**Computed band gap, formation energy and density across crystals that contain yttrium**

For 10 crystals that contain yttrium, we calculated the band gap, formation energy and density with PBEsol as implemented in VASP 6.6.1.

```
crystal	structure	band gap (eV)	formation energy (eV/atom)	density (g/cm³)
YInPt2Sb	P4/nmm	0.000	-0.6150	10.81
LuYAg6	R-3m	0.000	-0.2313	9.89
YFeNi3Cu	P-6m2	0.000	-0.2214	7.90
LuY	WC type	0.000	0.0149	7.44
Y4TeSeO4	Cmmm	1.550	-3.1131	5.80
Y3Sc3FeSbP	Pm	0.000	-0.6764	5.16
Y2AlGaAs4	Cm	0.405	-0.5330	4.28
Y3TiO6	P-62m	0.000	-3.2689	4.06
YScSi2O7	C2/c	4.497	-3.2903	3.72
YSc3B2N6	Cm	2.059	-1.3351	3.15
```

There is a tendency for the density to be higher where the formation energy is higher. A departure from this pattern appears for LuY and YInPt2Sb. The formation energy is higher for LuY (0.0149 eV/atom) than for YInPt2Sb (−0.6150 eV/atom), yet the density is lower for LuY (7.44 g/cm³) than for YInPt2Sb (10.81 g/cm³). A mean formation energy of −3.2241 eV/atom is found for the 3 crystals that contain oxygen, while the other crystals average −0.5139 eV/atom. The calculations say nothing about whether each of these crystals can be made. Several exist only on paper.